**Calculated minimum optical phonon frequency and formation energy for crystals of three elements**

For this comparison I took 11 crystals of three elements and calculated their minimum optical phonon frequency and formation energy with PBEsol, using VASP. Unlike the other values, the mean atomic mass comes straight from the chemical formula.

```
crystal                min. optical phonon at Γ (cm⁻¹)  mean atomic mass (u)  formation energy (eV/atom)
InTlN2 (P3m1)                                    42.78                  86.8                       0.393
Nb2GeO6 (P-3m1)                                 -91.87                  39.4                      -2.240
TiSi4C5 (R3m)                                   102.15                  22.0                      -0.189
ZnAlAu (half-Heusler)                           161.41                  96.4                      -0.286
Sc3SnB (Pm-3m)                                  127.65                  52.9                      -0.638
InAgAu2 (F-43m)                                  92.02                 154.2                      -0.101
Na2HgSe2 (I4/mmm)                               -31.65                  80.9                      -0.695
BaCN2 (R-3m)                                    162.61                  44.3                      -0.869
LiAuCl2 (P4/mmm)                               -131.51                  68.7                      -0.612
Sc2AlCo (P4/mmm)                                152.88                  44.0                      -0.423
GaIn3O6 (R3)                                    126.40                  51.0                      -1.716
```

I looked for a link between the minimum optical phonon frequency and the mean atomic mass in these crystals and did not find a clear one. Of all the crystals in the table, BaCN2 has the highest minimum optical phonon frequency, 162.61 cm⁻¹. The lowest minimum optical phonon frequency, -131.51 cm⁻¹, belongs to LiAuCl2. I list imaginary frequencies as negative numbers in the table. Wherever one appears, the structure is not stable as it stands.